For 11 point defects in crystals that contain tellurium, distance to the site's neighbours and density of states near the Fermi level were calculated with PBE+D3(BJ), using VASP.

| crystal | crystal structure | defect | mean distance to neighbours (Å) | DOS within 0.4 eV of the Fermi level (states/eV per atom) |
|---|---|---|---|---|
| Sn2TeS3 | P3m1 | Bi-doped, cell of 24 atoms | 2.9683 | 0.288 |
| HfTeS | P3m1 | Sb-doped, cell of 27 atoms | 2.9391 | 0.262 |
| Zr2Hf3Te5S5 | P3m1 | 20% I | 2.9341 | 0.349 |
| MoTeS | Pm | 25% Bi | 2.8519 | 0.469 |
| IrTe2 | C2/m | 12.5% Al, +0.75% biaxial strain in the (11-20) plane | 2.7797 | 0.521 |
| BiSbTe3 | Cm | 8.33% As | 2.7769 | 0.245 |
| ZrHfTeS3 | P3m1 | 16.7% As | 2.7456 | 0.331 |
| Pt3Te4 | R-3m | Br-doped, cell of 28 atoms | 2.7351 | 0.373 |
| PtTe | R-3m | 25% Sb | 2.5980 | 0.487 |
| Sn4TeS7 | P3m1 | 6.25% Al | 2.4752 | 0.225 |
| ZrMoTeS3 | P3m1 | Ta-doped, cell of 24 atoms | 2.4405 | 0.476 |

Density of states near the Fermi level ranges from 0.225 states/eV per atom for Sn4TeS7 with 6.25% Al to 0.521 states/eV per atom for IrTe2 with 12.5% Al. No clear trend links the distance to the site's neighbours to the density of states near the Fermi level in these crystals. With almost equal distance to the site's neighbours (2.7797 Å and 2.7769 Å), IrTe2 with 12.5% Al and BiSbTe3 with 8.33% As still differ in density of states near the Fermi level, at 0.521 states/eV per atom and 0.245 states/eV per atom.